# Surface energy and mean nearest-neighbour distance for a set of films that contain silicon

The table below lists the surface energy and mean nearest-neighbour distance of 16 films that contain silicon, calculated with SevenNet-0 in SevenNet.

```
crystal           crystal structure    film  surface energy (J/m²)  mean nearest-neighbour distance (Å)
W2MoSi6(001)                   C222  13.2 Å                   1.09                               2.5232
Ta2NbSi6(001)                  C222   6.6 Å                   1.65                               2.5865
HfSi(100)                      Pnma   3.4 Å                   2.31                               2.5506
Si2N2O(010)                  Cmc2_1   5.5 Å                   2.14                               1.6403
LaIrSi3(100)                   I4mm   8.5 Å                   1.01                               2.5198
NiPt3Si4(010)                P2_1/m   3.5 Å                   0.95                               2.3126
NiPdSiGe(100)                Pmn2_1   5.1 Å                   0.91                               2.3523
CaZn2Si2(100)                  Imm2   4.1 Å                   0.61                               2.6386
SnGeSiC(11-20)                 P3m1   5.6 Å                   0.67                               2.0639
ZnSiP2(110)                   I-42d  17.2 Å                   0.63                               2.2746
NiIrSi2(110)                   Pmm2   4.5 Å                   0.79                               2.3600
W2MoSiGe5(001)                   C2  20.2 Å                   0.68                               2.5898
CoSi2(111)                 fluorite  12.4 Å                   0.86                               2.2955
CoNiSi3Ge(11-20)                R3m   5.7 Å                   0.99                               2.3083
ZrSi2(001)                     Cmcm   5.5 Å                   1.75                               2.5242
TiCoSiGe(100)                Pmn2_1   5.7 Å                   1.15                               2.3917
```

Of all crystals in the table, CaZn2Si2(100) has the largest mean nearest-neighbour distance (2.6386 Å), and Si2N2O(010) has the smallest mean nearest-neighbour distance (1.6403 Å). If you sort the crystals by surface energy, the mean nearest-neighbour distance column shows no clear pattern.